Calculations with VASP 6.6.1 at the r2SCAN+rVV10 level yielded the net spin moments per atom reported below for 18 crystals that contain phosphorus. The geometries were taken from earlier relaxations performed with rev-vdW-DF2. The column of mean atomic masses is derived from the formulas and is not a result of the calculations.

```
crystal	net moment per atom (μB)	mean atomic mass (u)
MnSnP2S6 (C2)	0.50	43
MnPTe3 (R-3)	0.60	94
MnNiP2S6 (C2)	0.30	37
Mn2P2Se3S3 (R3)	0.00	50
CrPCl (P-6m2)	1.00	39
CrPCl (P3m1)	0.67	39
CrPS4 (C2/m)	0.50	35
NiPS3 (C2/m)	0.00	37
VInP2Cl2 (Pm)	0.33	50
Co2PF (R3m)	0.66	42
MnPTe3 (C2/m)	0.00	94
MoPI (P-6m2)	0.39	85
NiSnP2Se6 (C2)	0.20	71
FePS3 (C2/m)	0.00	37
Mn2As3P2BrCl2 (Cm)	0.89	55
MnPSe3 (R-3)	1.00	65
MnZnPBr (R3m)	1.25	58
Mn2P2CO2 (C2/m)	0.00	31
```

A mean net spin moment per atom of 0.22 μB is found for the 6 crystals that contain sulfur, against 0.58 μB for the remaining crystals. In this set of crystals, knowing the mean atomic mass gives little indication of the net spin moment per atom.